The band gap and effective electron mass of 14 crystals that contain yttrium were computed with WC in FLEUR MaX-R8.1. The table collects the results. All structures were first relaxed with PBEsol.

| crystal | structure | band gap (eV) | electron mass (mₑ) |
|---|---|---|---|
| Y2In5N7 | R-3m | 0.792 | 0.122 |
| YGa2N3 | Immm | 0.927 | 0.123 |
| YInN2 | R-3m | 1.655 | 0.185 |
| YAlN2 | P3m1 | 1.761 | 0.249 |
| YScAl2N4 | P4/mmm | 0.388 | 0.272 |
| YSc2Al2N5 | R-3m | 0.353 | 0.299 |
| YScAl2N4 | R-3m | 0.494 | 0.329 |
| YScGaN3 | Imm2 | 0.886 | 0.347 |
| YInO3 | R3c | 2.656 | 0.378 |
| YSc2In2N5 | P-1 | 1.417 | 0.447 |
| YAl2InN4 | C2/m | 1.909 | 0.498 |
| KYO2 | R-3m | 3.993 | 0.685 |
| YTlBr4 | Cmmm | 2.766 | 0.849 |
| Y2AlGaO6 | R-3 | 4.982 | 1.879 |

Where the band gap is larger, the effective electron mass is usually larger too. YGa2N3 and YSc2Al2N5 go against this tendency. The band gap of YGa2N3 is larger (0.927 eV against 0.353 eV), yet its effective electron mass is smaller (0.123 mₑ against 0.299 mₑ). The effective electron mass ranges from 0.122 mₑ for Y2In5N7 to 1.879 mₑ for Y2AlGaO6.